## Crystals that contain silicon, calculated minimum direct gaps

For 11 crystals that contain silicon, the minimum direct gaps below were calculated with PBE using VASP 6.6.1. All calculations use structures relaxed earlier with PBEsol. The formula, not the calculation, gives the mean atomic mass.

| crystal | structure | mean atomic mass (u) | minimum direct gap (eV) |
|---|---|---|---|
| HfSi2GeO8 | I-4m2 | 36.27 | 1.637 |
| Si5Ge7 | C2 | 54.07 | 0.649 |
| Ru4SiGe3 | R3 | 81.28 | 0.273 |
| Ge2SiN4 | Imma | 32.77 | 2.437 |
| SiGeO4 | C2/m | 27.45 | 2.999 |
| Si4GeC5 | I-4 | 24.50 | 2.079 |
| SiGe9 | I-4m2 | 68.18 | 0.276 |
| TiSiO4 | P2 | 23.32 | 4.039 |
| ZnCdSi2O6 | R3 | 33.00 | 3.242 |
| Si7Ge5 | P3m1 | 46.65 | 0.443 |
| Si3CO8 | Cmmm | 18.69 | 2.074 |

The minimum direct gap is largest for TiSiO4 and smallest for Ru4SiGe3, at 4.039 eV and 0.273 eV. Where the mean atomic mass is higher, the minimum direct gap is mostly smaller. ZnCdSi2O6 and Si3CO8 run against the tendency. ZnCdSi2O6 has the higher mean atomic mass, 33.00 u against 18.69 u, yet the larger minimum direct gap, 3.242 eV against 2.074 eV. Averaged over the 5 crystals that contain oxygen, the minimum direct gap is 2.798 eV. Over the others it is 1.026 eV.